Here are 15 films that contain arsenic. For each I give the work function, mean nearest-neighbour distance and band gap as I calculated them at the r2SCAN level with VASP.

<table>
<tr><th>crystal</th><th>crystal structure</th><th>film</th><th>work function (eV)</th><th>mean nearest-neighbour distance (Å)</th><th>band gap (eV)</th></tr>
<tr><td>BSi2As(110)</td><td>I-42d</td><td>7.2 Å</td><td>4.68</td><td>2.0397</td><td>0.0</td></tr>
<tr><td>V2AsC(11-20)</td><td>P6_3/mmc</td><td>7.7 Å</td><td>4.60</td><td>2.1209</td><td>0.0</td></tr>
<tr><td>CaBAs(010)</td><td>C2/m</td><td>5.3 Å</td><td>3.16</td><td>2.2380</td><td>0.0</td></tr>
<tr><td>IrAs2(010)</td><td>P2_1/c</td><td>9.1 Å</td><td>4.98</td><td>2.3990</td><td>0.0</td></tr>
<tr><td>TaNbAsP(010)</td><td>Cm</td><td>5.1 Å</td><td>4.61</td><td>2.4767</td><td>0.0</td></tr>
<tr><td>TaNb3As2P2(010)</td><td>Cm</td><td>6.8 Å</td><td>4.78</td><td>2.4778</td><td>0.0</td></tr>
<tr><td>ZrCuSiAs(100)</td><td>P4/nmm</td><td>7.3 Å</td><td>4.59</td><td>2.4862</td><td>0.0</td></tr>
<tr><td>TaAsP(100)</td><td>C2/m</td><td>8.0 Å</td><td>5.01</td><td>2.5019</td><td>0.0</td></tr>
<tr><td>Pd2As(10-10)</td><td>P-62m</td><td>5.8 Å</td><td>4.70</td><td>2.5113</td><td>0.0</td></tr>
<tr><td>TaAs(100)</td><td>I4_1md</td><td>6.9 Å</td><td>4.87</td><td>2.5560</td><td>0.0</td></tr>
<tr><td>MoAs2(100)</td><td>C2/m</td><td>11.8 Å</td><td>4.61</td><td>2.5560</td><td>0.0</td></tr>
<tr><td>YCuAs2(100)</td><td>P4/nmm</td><td>3.9 Å</td><td>4.34</td><td>2.5593</td><td>0.0</td></tr>
<tr><td>NbAs2(110)</td><td>C2/m</td><td>9.3 Å</td><td>5.08</td><td>2.5929</td><td>0.0</td></tr>
<tr><td>TaAs2(100)</td><td>C2/m</td><td>8.1 Å</td><td>4.78</td><td>2.6082</td><td>0.0</td></tr>
<tr><td>YAs(001)</td><td>rock salt</td><td>17.2 Å</td><td>4.00</td><td>2.8819</td><td>0.0</td></tr>
</table>

The mean nearest-neighbour distance ranges from 2.0397 Å for BSi2As(110) up to 2.8819 Å for YAs(001). As far as I can tell, knowing the mean nearest-neighbour distance of a crystal in this set tells you little about its work function.